Calculated shear modulus and density for 13 crystals of 5 elements are tabulated here. Method: MACE-MPA-0, program: MACE.

```
crystal                shear modulus (GPa)  density (g/cm³)
GaAuGeTe2Se2 (C2)                    13.90             6.17
Zn6Cd6Te2SeS9 (P31m)                 19.18             4.66
Rb2NaTi2AgO6 (C2)                    19.98             4.29
La4Mn2FeCoSn4 (I-42m)                21.37             6.80
Ba4AlGa3Si4H4 (P3m1)                 33.07             4.48
BaCo2AsPO8 (R3)                      37.34             4.67
BaSrZnTeO6 (F-43m)                   50.90             6.22
Mg2Cd2SiGeO8 (Imm2)                  67.38             5.22
Y2Sc2GaInN6 (C2)                     68.85             5.80
HfNbSiGeO8 (I-4m2)                   82.74             6.11
Zn4SiGe2SnN8 (P1)                    85.94             5.74
Zn4Si2GeSnN8 (P1)                    88.76             5.49
Mg4SiGeSn2O12 (R3)                  102.21             5.01
```

The density and the shear modulus show no clear relation in this table. Of all entries, La4Mn2FeCoSn4 has the highest density at 6.80 g/cm³, while Rb2NaTi2AgO6 has the lowest at 4.29 g/cm³.